**Films with (001) faces compared by mean nearest-neighbour distance, work function and surface energy**

Below are the mean nearest-neighbour distance, work function and surface energy of 12 films with (001) faces. Each value comes from a PBEsol calculation carried out in VASP.

| crystal | crystal structure | film | mean nearest-neighbour distance (Å) | work function (eV) | surface energy (J/m²) |
|---|---|---|---|---|---|
| Al4Ni3(001) | C2/m | 13.6 Å | 2.38 | 4.5 | 1.616 |
| NbS2(001) | I4_1/amd | 9.5 Å | 2.39 | 5.1 | 0.604 |
| NiPdSi2(001) | P2_1 | 13.9 Å | 2.39 | 4.7 | 0.847 |
| CoSb2(001) | P2_1/c | 11.5 Å | 2.46 | 4.5 | 0.994 |
| AlPt(001) | P2_13 | 9.8 Å | 2.54 | 4.6 | 1.650 |
| ScP(001) | rock salt | 15.8 Å | 2.60 | 4.5 | 0.887 |
| Ta4InTe4Se4(001) | F-43m | 16.5 Å | 2.60 | 4.7 | 0.274 |
| HfGa2(001) | I4_1/amd | 18.9 Å | 2.76 | 4.0 | 1.517 |
| Ta(001) | bcc | 9.8 Å | 2.77 | 3.9 | 2.744 |
| Mg2Ag(001) | I4/mmm | 20.2 Å | 2.82 | 3.3 | 0.785 |
| LaSb(001) | rock salt | 16.1 Å | 3.19 | 3.9 | 0.579 |
| NaTl(001) | Fd-3m | 11.2 Å | 3.25 | 3.0 | 0.408 |

The largest mean nearest-neighbour distance belongs to NaTl(001) (3.25 Å) and the smallest to Al4Ni3(001) (2.38 Å). Crystals with a larger mean nearest-neighbour distance tend to have a smaller work function. Not every pair fits, however. Compared with Al4Ni3(001), Ta4InTe4Se4(001) has the larger mean nearest-neighbour distance, 2.60 Å against 2.38 Å, and still its work function of 4.7 eV is larger than the 4.5 eV of Al4Ni3(001).